## Crystals of space group Pnma: longitudinal speed of sound, formation energy and Young's modulus

The table lists 8 crystals of space group Pnma. For each, it gives the longitudinal speed of sound, formation energy and Young's modulus. All values were calculated with r2SCAN in the unnamed code.

| crystal | longitudinal speed of sound (km/s) | formation energy (eV/atom) | Young's modulus (GPa) |
|---|---|---|---|
| Y2O3 | 6.602 | -3.786 | 193.0 |
| Sc2O3 | 8.086 | -3.721 | 212.7 |
| NaMgF3 | 6.713 | -3.512 | 117.1 |
| BaZrS3 | 4.656 | -2.166 | 77.0 |
| BaZrSe3 | 3.830 | -1.952 | 66.2 |
| BaZrTe3 | 3.214 | -1.480 | 49.3 |
| PdSi | 5.824 | -0.515 | 184.2 |
| TlAgSe | 2.677 | -0.313 | 36.0 |

The formation energy and the longitudinal speed of sound tend to move in opposite directions. A higher formation energy usually comes with a lower longitudinal speed of sound. An exception is PdSi compared with BaZrSe3. Its formation energy is higher: -0.515 eV/atom versus -1.952 eV/atom. Its longitudinal speed of sound is higher: 5.824 km/s versus 3.830 km/s. TlAgSe has the highest formation energy in the table, at -0.313 eV/atom. Y2O3 has the lowest, at -3.786 eV/atom. Consider BaZrS3 -2.166 eV/atom, BaZrSe3 -1.952 eV/atom, BaZrTe3 -1.480 eV/atom. One element is replaced by the next in its group. The formation energy goes up each time.